The surface energy and mean nearest-neighbour distance of 10 films that contain mercury were computed with MACE, using MACE-MPA-0+D3(BJ), and are shown in the following table.

```
crystal,crystal structure,film,surface energy (J/m²),mean nearest-neighbour distance (Å)
HgTe(100),zinc blende,11.5 Å,0.265,2.800
CdHgTeSe(11-20),R3m,4.6 Å,0.283,2.665
Hg5SeS4(100),I-4m2,4.2 Å,0.290,2.509
ZnHg4Te5(100),I-4m2,7.0 Å,0.298,2.749
MgHgTeSe(11-20),R3m,9.0 Å,0.339,2.648
HgS(110),zinc blende,10.4 Å,0.357,2.530
HgCdSe2(11-20),P3m1,6.6 Å,0.359,2.629
CdHgSeS(11-20),P3m1,6.5 Å,0.380,2.556
Cd3Hg2SeS4(11-20),R3m,8.5 Å,0.413,2.521
ZnHgS2(11-20),R3m,7.9 Å,0.424,2.364
```

In most cases, the crystals with a higher surface energy are those with a smaller mean nearest-neighbour distance. The tendency does not hold for HgCdSe2(11-20) and Hg5SeS4(100). With 0.359 J/m² against 0.290 J/m², HgCdSe2(11-20) has the higher surface energy, but with 2.629 Å against 2.509 Å, its mean nearest-neighbour distance is larger. The mean nearest-neighbour distance ranges from 2.364 Å for ZnHgS2(11-20) to 2.800 Å for HgTe(100).